The table lists the energy above the bulk, layer spacing and minimum direct gap of 15 sheets that contain selenium, calculated with PBE+D3(BJ) in CP2K 2026.2.

| crystal | form | energy above the bulk (J/m²) | layer spacing (Å) | minimum direct gap (eV) |
|---|---|---|---|---|
| Sn2SeS3 | 2 layers | 0.4 | 5.7387 | 1.07 |
| Sb4Te4SeS | 2 layers | 0.5 | 9.7420 | 0.41 |
| Ga2SeS | 2 layers | 0.3 | 7.6675 | 1.75 |
| Sb2TeSe2 | 2 layers | 0.5 | 9.4746 | 0.43 |
| Al2TeSe | 3 layers | 0.4 | 8.2920 | 1.24 |
| Sb2Se3 | 3 layers | 0.5 | 9.3568 | 0.19 |
| Sn3Se2S4 | 2 layers | 0.4 | 5.8137 | 0.88 |
| BiSbSe3 | 2 layers | 0.4 | 9.4473 | 0.46 |
| GaSe | 2 layers | 0.3 | 8.0617 | 1.54 |
| BiSb3Te2Se4 | 2 layers | 0.4 | 9.6126 | 0.53 |
| SnSeS | 4 layers | 0.4 | 5.8421 | 0.72 |
| BiSbTe2Se | 3 layers | 0.4 | 9.9222 | 0.35 |
| GaIn3Te2Se2 | 2 layers | 0.3 | 8.6031 | 0.78 |
| Bi2Sb2Te3Se3 | 2 layers | 0.6 | 9.7586 | 0.39 |
| SnSe2 | 2 layers | 0.4 | 5.9335 | 0.94 |

The smallest layer spacing, 5.7387 Å, belongs to Sn2SeS3, and the largest, 9.9222 Å, to BiSbTe2Se. Crystals with a larger minimum direct gap tend to have a smaller layer spacing.

The trend does not hold for Al2TeSe relative to SnSeS. The minimum direct gap is larger for Al2TeSe (1.24 eV) than for SnSeS (0.72 eV), while the layer spacing is larger for Al2TeSe (8.2920 Å) than for SnSeS (5.8421 Å). Splitting the table into the 4 crystals that contain tin and the rest gives a mean layer spacing of 5.8320 Å for the first group and 9.0853 Å for the second.